# Computed maximum zone-centre phonon frequency without LO shift and mean nearest-neighbour distance for a set of crystals of three elements

Listed below are 14 crystals of three elements with their maximum zone-centre phonon frequency without LO shift and mean nearest-neighbour distance. All values were computed with SevenNet-0 using SevenNet.

```
crystal    structure  max. phonon at Γ, no LO shift (cm⁻¹)  mean nearest-neighbour distance (Å)
KYF4            R-3m                                   427                               2.3234
CoNi4Si10       R-3m                                   353                               2.3286
ZrGeO4      P2_12_12                                   727                               1.9432
CoAuSn8         C222                                   161                               2.7189
AlC2N         P222_1                                   911                               1.6835
TaNbSi4         Pmma                                   348                               2.5406
Ca6TiO8        Fm-3m                                   548                               2.2155
LaGdO3          P3m1                                   447                               2.3672
AlCuAg          P3m1                                   321                               2.6020
Ga2SeO2       I4/mmm                                   570                               2.2179
Ni2AuSn      Heusler                                   162                               2.6874
CuSn2O3         Cmm2                                   484                               2.0473
AlAuO2      P6_3/mmc                                   669                               1.9904
Ga3Sb2P        I-4m2                                   291                               2.5473
```

A higher maximum zone-centre phonon frequency without LO shift mostly goes with a smaller mean nearest-neighbour distance in these crystals. Counter to this, Ga2SeO2 combines a higher maximum zone-centre phonon frequency without LO shift than CuSn2O3 (570 cm⁻¹ against 484 cm⁻¹) with a larger mean nearest-neighbour distance (2.2179 Å against 2.0473 Å). Of the crystals listed, CoAuSn8 has the largest mean nearest-neighbour distance (2.7189 Å) and AlC2N the smallest (1.6835 Å).